Calculated outward shift of the neighbours, defect formation energy and maximum shift of a host atom of ruthenium vacancies

None of the numbers below were measured. The outward shift of the neighbours, defect formation energy and maximum shift of a host atom of these 13 ruthenium vacancies were calculated with MACE-MPA-0 in MACE.

| crystal | crystal structure | defect | mean outward shift of neighbours (Å) | defect formation energy (eV) | max. shift of a host atom (Å) |
|---|---|---|---|---|---|
| Al2RhRu | P4/mmm | Ru vacancy, cell of 31 atoms | -0.01 | 1.8 | 0.017 |
| Ru7Mo | Cmm2 | Ru vacancy (site 4 of 4), cell of 31 atoms | -0.01 | 2.8 | 0.020 |
| Al6CoRh2Ru3 | Cmmm | Ru vacancy (site 1 of 2), cell of 35 atoms | -0.02 | 1.6 | 0.031 |
| IrRu | WC type | Ru vacancy, cell of 35 atoms | 0.00 | 2.0 | 0.031 |
| Ru | fcc | Ru vacancy, cell of 26 atoms | 0.03 | 2.7 | 0.033 |
| RuTe2 | Pa-3 | Ru vacancy, cell of 23 atoms | 0.03 | 0.4 | 0.033 |
| MgRuSn4 | I4/mcm | Ru vacancy, cell of 23 atoms | -0.01 | 1.6 | 0.036 |
| RuB2 | Pmmn | Ru vacancy, cell of 23 atoms | -0.02 | 2.9 | 0.054 |
| HfRu | Cmmm | Ru vacancy, −2% biaxial strain in the (110) plane, cell of 31 atoms | -0.02 | 2.4 | 0.064 |
| TaRu3 | Cu3Au type | Ru vacancy, cell of 31 atoms | -0.04 | 2.1 | 0.111 |
| NiRuSi2 | P2_1 | Ru vacancy, cell of 31 atoms | -0.08 | 1.8 | 0.230 |
| RuP2 | Pnnm | Ru vacancy, cell of 23 atoms | -0.11 | 3.8 | 0.234 |
| AlAgRhRu | F-43m | Ru vacancy, cell of 31 atoms | -0.14 | -0.6 | 0.343 |

Crystals with a larger outward shift of the neighbours tend to have a smaller maximum shift of a host atom, though not in every case. Not every crystal fits. The Ru vacancy in Ru has an outward shift of the neighbours of 0.03 Å and the Ru vacancy in Al2RhRu one of -0.01 Å, so the outward shift of the neighbours of the Ru vacancy in Ru is larger. Yet the maximum shift of a host atom of the Ru vacancy in Ru is larger: 0.033 Å against 0.017 Å. A further case involves the Ru vacancy in RuTe2 and the Ru vacancy in Ru7Mo: although the Ru vacancy in RuTe2 has the larger outward shift of the neighbours, 0.03 Å to the -0.01 Å of the Ru vacancy in Ru7Mo, the maximum shift of a host atom of the Ru vacancy in RuTe2 is larger, 0.033 Å against 0.020 Å. The defect energies are for neutral defects, with atoms exchanged with the pure elements.